The table below lists the band gaps of 11 crystals that contain gallium, calculated with HSE06 in VASP 6.6.1. The geometries were not optimized with the present method. They had been relaxed with r2SCAN in advance. No calculation is involved in the mean atomic mass, which is fixed by the chemical formula.

```json
[
  {"crystal": "VGaO4 (Cmcm)", "band gap (eV)": 4.71, "mean atomic mass (u)": 30.78},
  {"crystal": "Ga5AsP4 (Imm2)", "band gap (eV)": 2.16, "mean atomic mass (u)": 54.74},
  {"crystal": "Al3GaO6 (R3)", "band gap (eV)": 6.82, "mean atomic mass (u)": 24.67},
  {"crystal": "ScGa2 (P6/mmm)", "band gap (eV)": 0.00, "mean atomic mass (u)": 61.47},
  {"crystal": "GaInAs2 (R-3m)", "band gap (eV)": 0.00, "mean atomic mass (u)": 83.60},
  {"crystal": "Sr3Ga2S6 (I4/mmm)", "band gap (eV)": 0.00, "mean atomic mass (u)": 54.06},
  {"crystal": "Ga3SbAs4 (P3m1)", "band gap (eV)": 0.00, "mean atomic mass (u)": 78.83},
  {"crystal": "Al3Ga2P5 (R3m)", "band gap (eV)": 2.26, "mean atomic mass (u)": 37.53},
  {"crystal": "AlGa5Sb6 (P3m1)", "band gap (eV)": 0.88, "mean atomic mass (u)": 92.18},
  {"crystal": "Ga3AlN4 (R3m)", "band gap (eV)": 3.48, "mean atomic mass (u)": 36.52},
  {"crystal": "Ga2In2Te3Se (Fmm2)", "band gap (eV)": 0.73, "mean atomic mass (u)": 103.86}
]
```

Averaged over the 4 crystals that contain aluminium, the band gap is 3.36 eV. The average for the other crystals is 1.09 eV. As a rule, though not without exceptions, a higher mean atomic mass is accompanied by a smaller band gap. A counterexample is provided by AlGa5Sb6 and Sr3Ga2S6. The former has the higher mean atomic mass, 92.18 u as opposed to 54.06 u, but the larger band gap, 0.88 eV as opposed to 0.00 eV. Ga2In2Te3Se and ScGa2 also depart from the tendency. The mean atomic mass of Ga2In2Te3Se is higher (103.86 u compared with 61.47 u), but its band gap is larger, at 0.73 eV against 0.00 eV for ScGa2.